### Niobium-doped crystals that contain sulfur: calculated substitution energy and maximum gap near the Fermi level

We report the substitution energy and maximum gap near the Fermi level of 10 niobium-doped crystals that contain sulfur, calculated at the PBE+D3(BJ) level with GPAW.

| crystal | crystal structure | defect | substitution energy (eV) | max. gap near the Fermi level (eV) |
|---|---|---|---|---|
| W3SeS5 | Cm | Nb-doped, cell of 27 atoms | -0.866 | 0.8 |
| W2MoS6 | Cm | Nb-doped, cell of 36 atoms | -0.674 | 0.8 |
| WSeS | P-6m2 | Nb-doped, cell of 24 atoms | -1.006 | 0.7 |
| WMoS4 | P-6m2 | Nb-doped, +2% biaxial strain in the (0001) plane, cell of 24 atoms | -0.712 | 0.6 |
| WMoSeS3 | P3m1 | Nb-doped, cell of 24 atoms | -0.388 | 0.6 |
| ZrHfS4 | C2/m | Nb-doped, cell of 36 atoms | 2.182 | 0.5 |
| WMoSe2S2 | P3m1 | Nb-doped, cell of 24 atoms | -0.829 | 0.4 |
| MoS2 | P6_3/mmc | Nb-doped, +1.5% biaxial strain in the (0001) plane, cell of 24 atoms | -0.637 | 0.4 |
| WMoTe2S2 | P-6m2 | Nb-doped, cell of 24 atoms | -1.375 | 0.4 |
| W4Se3S5 | P3m1 | Nb-doped, cell of 36 atoms | -0.732 | 0.3 |

For the crystals listed, knowledge of the substitution energy gives little indication of the maximum gap near the Fermi level. Nb-doped ZrHfS4 shows the highest substitution energy of the set (2.182 eV). At the other end lies Nb-doped WMoTe2S2, with -1.375 eV. Only neutral defects are considered, and their energies correspond to atoms being exchanged with the pure elements.